**Crystals of three elements: calculated elastic constant C13 and Poisson's ratio**

Covered here: 16 crystals of three elements, each with its elastic constant C13 and Poisson's ratio as calculated by MACE-MPA-0 in MACE.

| crystal | C13 (GPa) | Poisson's ratio |
|---|---|---|
| Sc2TeO6 (R-3) | -10 | 0.163 |
| GaBiO4 (P3_121) | 11 | 0.405 |
| Li6NiPb2 (P-62m) | 16 | 0.296 |
| BaCdPt (P-6m2) | 26 | 0.375 |
| In6Sb5N (P31m) | 30 | 0.321 |
| GaInSb2 (P-4m2) | 37 | 0.298 |
| Ga5As2P3 (R3m) | 42 | 0.274 |
| Ga2SbP (P-4m2) | 48 | 0.274 |
| SnSb2O6 (P-31m) | 55 | 0.329 |
| Al3As2P (I-4m2) | 72 | 0.312 |
| Al2PN (P3m1) | 74 | 0.300 |
| NiCu2Pt (R-3m) | 99 | 0.329 |
| TiAlCu (I4mm) | 103 | 0.281 |
| Al2Pd9Ge (P4/mmm) | 127 | 0.333 |
| TiMoN2 (P4/mmm) | 143 | 0.370 |
| TaVC (P-3m1) | 173 | 0.318 |

Among all entries, TaVC shows the highest elastic constant C13 (173 GPa) and Sc2TeO6 the lowest (-10 GPa). Between Poisson's ratio and elastic constant C13, the table shows no evident link. For In6Sb5N and TaVC, the Poisson's ratio hardly differs (0.321 against 0.318), while the elastic constant C13 does (30 GPa against 173 GPa). Averaged over the 3 crystals that contain oxygen, the elastic constant C13 is 19 GPa. For the rest, it is 76 GPa.